Computed net spin moment per atom and band gap on the k-point mesh of crystals that contain silver

We calculated the net spin moment per atom and band gap on the k-point mesh of 15 crystals that contain silver with r2SCAN in VASP. The table gives the values. The geometries came from an earlier relaxation with PBE+U. Gaps under 0.1 eV are given as zero.

<table>
<tr><th>crystal</th><th>structure</th><th>net moment per atom (μB)</th><th>gap on the k-point mesh (eV)</th></tr>
<tr><td>Zr2CoAgF11</td><td>P-1</td><td>0.200</td><td>1.94</td></tr>
<tr><td>NiAg2Mo2O8</td><td>P-1</td><td>0.154</td><td>1.93</td></tr>
<tr><td>Fe11AgO17</td><td>Cm</td><td>0.173</td><td>1.26</td></tr>
<tr><td>RbCrAgO3</td><td>Pnma</td><td>0.334</td><td>0.59</td></tr>
<tr><td>Na13Ni2AgO9</td><td>P3</td><td>0.160</td><td>0.48</td></tr>
<tr><td>YV3AgO8</td><td>P3m1</td><td>0.231</td><td>0.38</td></tr>
<tr><td>VAg2O3</td><td>P2_1/c</td><td>0.167</td><td>0.29</td></tr>
<tr><td>MgVAg5O6</td><td>P-31c</td><td>0.000</td><td>0.17</td></tr>
<tr><td>MnTlAg2F7</td><td>Imma</td><td>0.000</td><td>0.14</td></tr>
<tr><td>NiAgF4</td><td>P2_1/c</td><td>0.167</td><td>0.00</td></tr>
<tr><td>VAg2O2F</td><td>P-1</td><td>0.000</td><td>0.00</td></tr>
<tr><td>CdNiAgF6</td><td>P-31c</td><td>0.333</td><td>0.00</td></tr>
<tr><td>CdCoAgF6</td><td>P-31c</td><td>0.444</td><td>0.00</td></tr>
<tr><td>BaV4Ag3O12</td><td>Im-3</td><td>0.050</td><td>0.00</td></tr>
<tr><td>CrFeAg2F7</td><td>Imma</td><td>0.641</td><td>0.00</td></tr>
</table>

No clear connection between the band gap on the k-point mesh and the net spin moment per atom was found in this set.